For 11 crystals of space group P3m1 that contain nitrogen, the volume per atom, density, minimum optical phonon frequency and maximum zone-centre phonon frequency without LO shift were calculated with GPAW at the PBE level and are given in the table.

| crystal | volume per atom (Å³) | density (g/cm³) | min. optical phonon at Γ (cm⁻¹) | max. phonon at Γ, no LO shift (cm⁻¹) |
|---|---|---|---|---|
| HgSnAsN | 23.334 | 7.3 | 37.25 | 528 |
| YScInN3 | 12.994 | 6.2 | 96.69 | 570 |
| ZnSnN2 | 13.973 | 6.3 | 91.94 | 604 |
| YScGaN3 | 11.928 | 5.7 | 100.65 | 605 |
| MgSnN2 | 14.387 | 4.9 | 128.50 | 646 |
| AlInSbN | 22.112 | 5.2 | 61.49 | 647 |
| GaAlN2 | 11.436 | 4.5 | 179.99 | 698 |
| AlAsN2 | 14.464 | 3.7 | 107.73 | 839 |
| HgSiAsN | 19.376 | 6.8 | 54.11 | 878 |
| ZnSiN2 | 10.787 | 4.7 | 164.15 | 986 |
| InBN2 | 10.673 | 6.0 | 149.25 | 1125 |

HgSnAsN has the highest density (7.3 g/cm³) and AlAsN2 the lowest (3.7 g/cm³). Crystals with a higher minimum optical phonon frequency mostly have a lower density.

The trend is broken by YScInN3 and AlInSbN. With 96.69 cm⁻¹, YScInN3 has a higher minimum optical phonon frequency than AlInSbN with 61.49 cm⁻¹, but the density of YScInN3 (6.2 g/cm³) is higher than that of AlInSbN (5.2 g/cm³). The mean density is 4.5 g/cm³ for the 3 crystals that contain aluminium and 6.0 g/cm³ for all other crystals in the table.